### Table of layer spacing, energy above the bulk and mean nearest-neighbour distance for sheets that contain oxygen

The data cover 9 sheets that contain oxygen. For each one the table gives the layer spacing, energy above the bulk and mean nearest-neighbour distance. We calculated them with MACE-MPA-0+D3(BJ), using MACE 0.3.16.

| crystal | form | layer spacing (Å) | energy above the bulk (J/m²) | mean nearest-neighbour distance (Å) |
|---|---|---|---|---|
| AsPO4 | 3 layers | 4.221 | 0.84 | 1.595 |
| TiZnCl2O2 | 3 layers | 8.305 | 0.19 | 2.101 |
| SI2O6 | 2 layers | 4.312 | 0.41 | 1.719 |
| NbBr2O | 2 layers | 6.570 | 0.28 | 2.258 |
| Ti2CO2 | 3 layers | 5.346 | 1.02 | 1.906 |
| Al2Si4O11 | 2 layers | 9.334 | 0.23 | 1.641 |
| CdBiClO2 | 2 layers | 5.920 | 0.93 | 2.248 |
| MgPbO2 | 4 layers | 4.223 | 0.44 | 2.098 |
| TaVO5 | 2 layers | 7.037 | 0.36 | 1.806 |

The largest layer spacing belongs to Al2Si4O11 (9.334 Å). The smallest layer spacing belongs to AsPO4 (4.221 Å). In most cases, the energy above the bulk is lower where the layer spacing is larger. This is a tendency, not a rule. Ti2CO2 is an exception. Its layer spacing is larger than that of AsPO4 (5.346 Å against 4.221 Å). Yet its energy above the bulk is higher: 1.02 J/m² against 0.84 J/m². CdBiClO2 and SI2O6 are another exception. CdBiClO2 has the larger layer spacing (5.920 Å against 4.312 Å), but its energy above the bulk is higher: 0.93 J/m² against 0.41 J/m². Compare AsPO4 (layer spacing 4.221 Å, energy above the bulk 0.84 J/m²) with MgPbO2 (layer spacing 4.223 Å, energy above the bulk 0.44 J/m²). The layer spacing is close, the energy above the bulk is clearly different.